What follows is a set of 10 crystals of four elements, with the Debye temperature and longitudinal speed of sound of each worked out by calculation with SevenNet-0+D3(BJ) in SevenNet.

```
crystal	elastic Debye temperature (K)	longitudinal speed of sound (km/s)
SiGeSn2O8 (Pmmm)	623.0	7.623
YScTa2O8 (P2)	393.1	5.380
BaSrCa2F8 (P2/m)	346.6	5.186
In4SiGe3O14 (R-3m)	534.0	6.951
La2YCu3O6 (C2/m)	267.1	5.067
Y2InCu3O6 (C2/m)	251.3	5.147
HfTiPb2O6 (Amm2)	292.5	4.409
NaPH4O5 (P2_1/m)	441.1	5.306
BaHfSO2 (P4/mmm)	412.8	5.929
RbK3Na4Te4 (P-43m)	103.9	2.607
```

On the whole, crystals with a higher Debye temperature also have a higher longitudinal speed of sound, though the rule is not strict. One pair that breaks the pattern is HfTiPb2O6 and Y2InCu3O6. Although HfTiPb2O6 has a higher Debye temperature (292.5 K, compared with 251.3 K for Y2InCu3O6), its longitudinal speed of sound is lower (4.409 km/s, compared with 5.147 km/s).

Calculations of this kind cannot tell us whether all of these crystals can actually be made, and some of them exist only on paper.